The entries in the table are the bulk modulus and shear modulus of 6 crystals of the CdI2 type, computed with rVV10 in VASP. The mean atomic mass in the table is not a result of the calculations but follows directly from the chemical formula.

| crystal | mean atomic mass (u) | bulk modulus (GPa) | shear modulus (GPa) |
|---|---|---|---|
| PtSe2 | 118 | 54 | 31 |
| MoTe2 | 117 | 41 | 21 |
| ZrTe2 | 115 | 30 | 19 |
| SnSe2 | 92 | 35 | 16 |
| CdI2 | 122 | 21 | 8 |
| SnCl2 | 63 | 20 | 8 |

As a rule, though not always, a crystal with a higher bulk modulus also has a higher shear modulus. SnSe2 and ZrTe2 show that the rule can fail. The bulk modulus is higher for SnSe2 (35 GPa) than for ZrTe2 (30 GPa), whereas the shear modulus is lower for SnSe2 (16 GPa) than for ZrTe2 (19 GPa).